For 8 crystals of space group R3m, the band gaps were calculated in VASP at the HSE06 level and are listed below. Relaxation of the crystal structures had been carried out with r2SCAN+D3(BJ) beforehand. Unlike the other columns, the mean atomic mass is taken from the formula rather than calculated.

```
crystal    mean atomic mass (u)  band gap (eV)
MoSeS                     68.99          1.362
GaInSe2                   85.62          1.269
GaInTeSe                  97.78          1.176
Sb2TeSeS                  96.43          0.953
Bi4Te3O3                 126.67          0.821
Bi4Te3S3                 131.49          0.723
Bi3SbTe6                 151.43          0.654
Bi4Te3Se3                145.56          0.605
```

Of all entries, MoSeS has the largest band gap at 1.362 eV, while Bi4Te3Se3 has the smallest at 0.605 eV. Mean atomic mass and band gap tend to move in opposite directions here, with some exceptions.

Compare GaInTeSe with Sb2TeSeS. The mean atomic mass of GaInTeSe is higher (97.78 u against 96.43 u), yet its band gap (1.176 eV) is larger than that of Sb2TeSeS (0.953 eV). The 4 crystals that contain bismuth have a mean band gap of 0.701 eV. The others average 1.190 eV.